Density and mean nearest-neighbour distance of crystals of space group P3m1

We start from a table of 12 crystals of space group P3m1. The columns give the density and mean nearest-neighbour distance, which were obtained from PBE calculations run in GPAW. The mean atomic mass is not a result of the calculations. It follows directly from the chemical formula.

| crystal | density (g/cm³) | mean nearest-neighbour distance (Å) | mean atomic mass (u) |
|---|---|---|---|
| Si9GeC2 | 2.7 | 2.162 | 29.12 |
| Mg2CdO3 | 4.2 | 2.020 | 34.84 |
| NaNbO2 | 5.3 | 2.169 | 36.97 |
| MgCdCo4O6 | 5.1 | 1.989 | 39.04 |
| BaSrCaMgSn2O8 | 5.0 | 2.069 | 46.77 |
| MgZn2Cd3S6 | 4.0 | 2.451 | 57.05 |
| ZnCd2SeS2 | 4.8 | 2.506 | 72.22 |
| GaInAs2 | 5.2 | 2.559 | 83.60 |
| GaIn2As3 | 5.3 | 2.585 | 87.35 |
| Cd2TeS | 5.2 | 2.639 | 96.12 |
| TaC | 11.4 | 2.083 | 96.48 |
| MgCd2Te2Se | 4.9 | 2.728 | 97.22 |

The largest mean nearest-neighbour distance in the table belongs to MgCd2Te2Se (2.728 Å). The smallest belongs to MgCdCo4O6 (1.989 Å). There is a clear tendency here: where the mean atomic mass is higher, the mean nearest-neighbour distance is usually larger too. A departure from this is found for TaC and ZnCd2SeS2. Although the mean atomic mass of TaC is higher (96.48 u versus 72.22 u), its mean nearest-neighbour distance is smaller (2.083 Å versus 2.506 Å). Compare Cd2TeS and TaC. Their mean atomic mass is nearly the same (96.12 u and 96.48 u), but their mean nearest-neighbour distance differs clearly: 2.639 Å against 2.083 Å.